## Band gap, energy above the bulk and electron affinity of single layers that contain iodine

The table holds calculated band gap, energy above the bulk and electron affinity of 6 single layers that contain iodine. Method: r2SCAN+rVV10. Program: VASP.

```
crystal	band gap (eV)	energy above the bulk (J/m²)	electron affinity (eV)
PbIF	2.72	0.2	4.13
ZrI2	0.54	0.2	3.80
GeI2	2.42	0.2	3.61
CdI2	2.89	0.2	3.75
PbI2	2.95	0.2	3.67
Mg3ICl5	5.82	0.1	1.71
```

Sorted by energy above the bulk, the crystals show a mostly rising electron affinity. A crystal with a higher energy above the bulk usually has a larger electron affinity.